### Results for crystals that contain aluminium: density and volume per atom

Below are the density and volume per atom of 11 crystals that contain aluminium, all calculated with r2SCAN+D3(BJ)-ATM using the unnamed plane-wave code.

\begin{tabular}{lrr}
\hline
crystal & density (g/cm³) & volume per atom (Å³) \\
\hline
HfAlCN (P3m1) & 8.669 & 11.085 \\
AlCu7 (Fm-3m) & 8.409 & 11.647 \\
ScAlIn2N4 (Pmm2) & 6.616 & 11.220 \\
Al2GaIn2N5 (R3m) & 5.612 & 12.527 \\
Al2Ga3InN6 (P-4m2) & 5.513 & 11.596 \\
YAlO3 (cubic perovskite) & 5.488 & 9.918 \\
AlIn5Sb4As2 (Cm) & 5.454 & 31.409 \\
AlGa5In2As8 (I-4m2) & 5.241 & 23.856 \\
NaAlTe2 (Amm2) & 4.498 & 28.167 \\
SrAlGaSe4 (P4/nbm) & 4.467 & 26.563 \\
AlBPN (P-6m2) & 2.303 & 14.918 \\
\hline
\end{tabular}

In this set, HfAlCN has the highest density and AlBPN the lowest density, with values of 8.669 g/cm³ and 2.303 g/cm³. Crystals with a larger volume per atom mostly have a lower density. AlCu7 does not follow this: its volume per atom is larger than that of YAlO3 (11.647 Å³ against 9.918 Å³), yet its density is higher (8.409 g/cm³ against 5.488 g/cm³). Density is mean atomic mass over volume per atom, so AlCu7 can be denser than YAlO3 while taking more room per atom. Its atoms are heavier on average, 59 u against 33 u. Another exception concerns AlIn5Sb4As2 and AlBPN: AlIn5Sb4As2 has the larger volume per atom (31.409 Å³ against 14.918 Å³), yet its density of 5.454 g/cm³ is higher than the 2.303 g/cm³ of AlBPN. AlIn5Sb4As2 is the denser of the two even though its volume per atom is larger. Its atoms are heavier on average, 103 u against 21 u for AlBPN, and since density is mean atomic mass over volume per atom, this is what decides it. The volume per atom hardly differs between AlCu7 (11.647 Å³) and Al2Ga3InN6 (11.596 Å³), while the density does: 8.409 g/cm³ against 5.513 g/cm³.